Crystals of space group Pmm2 that contain phosphorus: density and volume per atom

For 18 crystals of space group Pmm2 that contain phosphorus, the density and volume per atom were calculated in UPET 0.3.1 with PET-OMAD-S. The results are tabulated here. The mean atomic mass is not a calculated result. It follows from the formula.

| crystal | density (g/cm³) | volume per atom (Å³) | mean atomic mass (u) |
|---|---|---|---|
| BaCaPI | 3.1 | 44.43 | 83.8 |
| In4Sb3P | 5.5 | 32.01 | 106.9 |
| ZnHgPI | 6.3 | 27.97 | 106.0 |
| In2AsP | 5.2 | 26.79 | 83.9 |
| Al4Sb3P | 3.9 | 26.62 | 63.0 |
| Cd3SbP | 6.2 | 26.15 | 98.0 |
| Ga4Sb3P | 5.4 | 26.12 | 84.4 |
| Al2In2SbAs2P | 4.7 | 26.09 | 73.3 |
| GaIn7As4P4 | 5.2 | 26.06 | 81.1 |
| GaIn3As3P | 5.3 | 26.03 | 83.7 |
| Al4Sb2AsP | 3.8 | 25.14 | 57.2 |
| AlTlAsP | 5.6 | 24.82 | 84.3 |
| In3BAs2P2 | 5.2 | 22.49 | 70.9 |
| Al4SbP3 | 3.0 | 22.29 | 40.3 |
| Ga3InP4 | 4.4 | 21.35 | 56.0 |
| Al2In2PN3 | 5.0 | 14.83 | 44.6 |
| Ta2WMoP4 | 10.8 | 14.75 | 95.7 |
| Al2Ga2PN3 | 4.3 | 12.82 | 33.3 |

Where the density is higher, the mean atomic mass is usually higher too. One case against the trend: for Al2In2PN3 the density is 5.0 g/cm³ and the mean atomic mass is 44.6 u, for BaCaPI the density is 3.1 g/cm³ and the mean atomic mass is 83.8 u. The higher density here comes with the lower mean atomic mass. BaCaPI has heavier atoms than Al2In2PN3 and is still less dense. Its volume per atom is 44.43 Å³, that of Al2In2PN3 14.83 Å³, and this settles it.